The following 8 crystals of space group Pm are shown with formation energy and volume per atom. The calculations used PET-OMat-S and were run in UPET. The mean atomic mass comes from the chemical formula, not from the calculations.

\begin{tabular}{lrrr}
\hline
crystal & formation energy (eV/atom) & volume per atom (Å³) & mean atomic mass (u) \\
\hline
Ga2Hg3Pt3 & -0.184 & 20.903 & 165.81 \\
Cs4Sn3PbI12 & -1.114 & 47.606 & 130.89 \\
Zn2Cd2Te2SeS & -0.531 & 28.709 & 90.23 \\
Ge3SnTe2SeS & -0.199 & 27.085 & 87.85 \\
Nb2InCoS2 & -0.438 & 16.717 & 70.61 \\
Ti2VNiSi4 & -0.450 & 13.834 & 39.71 \\
Ge2SiN4 & -0.442 & 11.970 & 32.77 \\
YAl2BN4 & -1.161 & 12.319 & 26.21 \\
\hline
\end{tabular}

The volume per atom is largest for Cs4Sn3PbI12 (47.606 Å³) and smallest for Ge2SiN4 (11.970 Å³). In general, the higher the mean atomic mass, the larger the volume per atom. One exception is Ga2Hg3Pt3 against Zn2Cd2Te2SeS. Ga2Hg3Pt3 has the higher mean atomic mass (165.81 u against 90.23 u), but its volume per atom is smaller: 20.903 Å³ against 28.709 Å³.

Such calculations leave open whether the crystals can be made. Some of them have not gone beyond paper.